A computational survey of density, volume per atom and formation energy in crystals that contain silicon

We report the density, volume per atom and formation energy of 10 crystals that contain silicon, calculated at the PBEsol level with the unnamed code. The mean atomic mass is not a calculated quantity but follows directly from the chemical formula.

| crystal | structure | density (g/cm³) | volume per atom (Å³) | formation energy (eV/atom) | mean atomic mass (u) |
|---|---|---|---|---|---|
| SiGe2Sn5 | R3m | 5.4 | 29.7 | 0.075 | 95.9 |
| Hf4WSi5 | R-3m | 9.6 | 17.9 | −0.394 | 103.8 |
| Pt2SiGe3 | Pn-3m | 10.1 | 17.5 | −0.371 | 106.0 |
| Zr3Hf4IrSi8 | Pm | 8.9 | 16.5 | −0.826 | 87.8 |
| ZrHf3Ti4Si8 | Pm | 6.9 | 15.7 | −0.875 | 65.2 |
| HfTiV2Si8 | Cm | 5.5 | 13.8 | −0.501 | 46.1 |
| NbMoSi3C5 | Cm | 4.8 | 11.5 | 0.248 | 33.3 |
| Zr2TiSiO8 | Cmm2 | 4.9 | 10.8 | −3.109 | 32.2 |
| Ge2SiN4 | R3m | 5.8 | 9.4 | −0.407 | 32.8 |
| Si5GeN8 | R-3m | 4.5 | 8.6 | −0.933 | 23.2 |

In broad terms, the mean atomic mass tends to be higher where the volume per atom is larger. SiGe2Sn5 and Pt2SiGe3 run counter to this tendency. The volume per atom of SiGe2Sn5 (29.7 Å³) exceeds that of Pt2SiGe3 (17.5 Å³), whereas the mean atomic mass of SiGe2Sn5 (95.9 u) is lower than that of Pt2SiGe3 (106.0 u).